# Results for crystals of space group P-6m2: mean nearest-neighbour distance, effective electron mass, band gap and effective hole mass

Runs in VASP 6.6.1 with rev-vdW-DF2 gave the mean nearest-neighbour distance, effective electron mass, band gap and effective hole mass of the 7 crystals of space group P-6m2 listed in the table.

```json
[
  {"crystal": "AlGaB2N4", "mean nearest-neighbour distance (Å)": 1.6808, "electron mass (mₑ)": 0.77, "band gap (eV)": 1.315, "hole mass (mₑ)": 0.541},
  {"crystal": "Mo2Te3Se", "mean nearest-neighbour distance (Å)": 2.6856, "electron mass (mₑ)": 0.67, "band gap (eV)": 0.331, "hole mass (mₑ)": 1.473},
  {"crystal": "MoSeS", "mean nearest-neighbour distance (Å)": 2.4755, "electron mass (mₑ)": 0.64, "band gap (eV)": 0.668, "hole mass (mₑ)": 0.850},
  {"crystal": "WMoS4", "mean nearest-neighbour distance (Å)": 2.4128, "electron mass (mₑ)": 0.58, "band gap (eV)": 0.878, "hole mass (mₑ)": 0.730},
  {"crystal": "GaBS2", "mean nearest-neighbour distance (Å)": 2.0808, "electron mass (mₑ)": 0.51, "band gap (eV)": 1.423, "hole mass (mₑ)": 0.790},
  {"crystal": "GaBP2", "mean nearest-neighbour distance (Å)": 2.0883, "electron mass (mₑ)": 0.25, "band gap (eV)": 0.844, "hole mass (mₑ)": 0.647},
  {"crystal": "Ga2B2AsN3", "mean nearest-neighbour distance (Å)": 1.8155, "electron mass (mₑ)": 0.18, "band gap (eV)": 0.692, "hole mass (mₑ)": 0.183}
]
```

The table showed a tendency for the mean nearest-neighbour distance to be smaller in crystals whose band gap was larger. WMoS4 and Ga2B2AsN3 were one exception. Although WMoS4 had the larger band gap (0.878 eV, against 0.692 eV for Ga2B2AsN3), its mean nearest-neighbour distance of 2.4128 Å was larger than the 1.8155 Å of Ga2B2AsN3.